This table gives minimum direct gaps for 9 crystals that contain yttrium. Calculations done in VASP at the PBE0 level. Relaxation was done separately, with PBEsol. Mean atomic mass is not a calculated result. It follows from the formula.

```
crystal                   minimum direct gap (eV)  mean atomic mass (u)
YPtSb (half-Heusler)                         1.70                   135
YAlO3 (cubic perovskite)                     5.84                    33
YSc4GaN6 (P4mm)                              1.70                    35
YSc2InN4 (P1)                                2.53                    44
YAlAg2H8 (I-4)                               2.75                    28
Y2ScAlN4 (Cmmm)                              2.16                    38
YTaO4 (P-4m2)                                5.06                    56
YScN2 (P-4m2)                                3.83                    40
Y2AlGaN4 (P2/m)                              2.90                    41
```

Minimum direct gap and mean atomic mass do not follow each other here in any clear way.